Effective electron mass, longitudinal speed of sound and bulk modulus for a set of crystals that contain oxygen

Calculations with r2SCAN in VASP gave the effective electron mass, longitudinal speed of sound and bulk modulus of 14 crystals that contain oxygen, which are collected in this table.

```
crystal             structure  electron mass (mₑ)  longitudinal speed of sound (km/s)  bulk modulus (GPa)
BeTeO4                    I-4                 0.7                                3.57                  24
BiO2                     C2/c                 0.7                                3.92                  82
Sr6Si2SO                 C2/m                 0.3                                4.35                  41
LaLuO3                   P3m1                 1.2                                4.70                 136
SnPbO3       cubic perovskite                 0.3                                5.73                 177
TaNbIn2O8                  P2                 1.2                                6.27                 186
ScVO4                    Cmcm                 1.2                                6.90                  92
Cs2NbSbO6               Fm-3m                 0.3                                6.91                 166
Mg2TaSb3O12              Cmm2                 0.5                                7.19                 192
Y2Si2O7                  C2/m                 0.5                                7.62                 149
ScAlGa2O6                  R3                 0.4                                8.36                 221
SiGe2SnO8                Pmmm                 0.3                                8.67                 262
TiO2                     C2/m                 2.1                                8.86                 200
Ti2SiGeO8               I-4m2                 3.6                                9.02                 237
```

Crystals with a higher bulk modulus mostly had a higher longitudinal speed of sound as well. One counterexample was TaNbIn2O8, whose bulk modulus of 186 GPa was higher than that of Y2Si2O7, at 149 GPa. Its longitudinal speed of sound, 6.27 km/s, was nevertheless lower than the 7.62 km/s found for Y2Si2O7. The calculated bulk modulus was highest for SiGe2SnO8 (262 GPa) and lowest for BeTeO4 (24 GPa).